**Poisson's ratio and mean nearest-neighbour distance in a set of crystals that contain molybdenum**

Here we look at 8 crystals that contain molybdenum. Their Poisson's ratio and mean nearest-neighbour distance were calculated with SevenNet-l3i5+D3(BJ), using SevenNet, and are given in the table.

| crystal | Poisson's ratio | mean nearest-neighbour distance (Å) |
|---|---|---|
| Nb2Mo2O11 (R-3m) | 0.27 | 1.831 |
| WMo3S8 (Pm) | 0.29 | 2.401 |
| W3MoSe2S6 (Cm) | 0.29 | 2.425 |
| MoS2 (P6_3/mmc) | 0.31 | 2.403 |
| Rb3Mo2Cl9 (P6_3/mmc) | 0.33 | 2.648 |
| WMo3Te2SeS5 (Pm) | 0.34 | 2.465 |
| WMo3Te2Se4S2 (Pm) | 0.35 | 2.505 |
| WMo3Te2S6 (Pm) | 0.36 | 2.458 |

In general, the mean nearest-neighbour distance and the Poisson's ratio go up together, although not in every case. Rb3Mo2Cl9 and WMo3Te2S6 depart from this pattern. The mean nearest-neighbour distance is larger for Rb3Mo2Cl9 (2.648 Å) than for WMo3Te2S6 (2.458 Å), yet the Poisson's ratio of Rb3Mo2Cl9, at 0.33, is lower than the 0.36 found for WMo3Te2S6.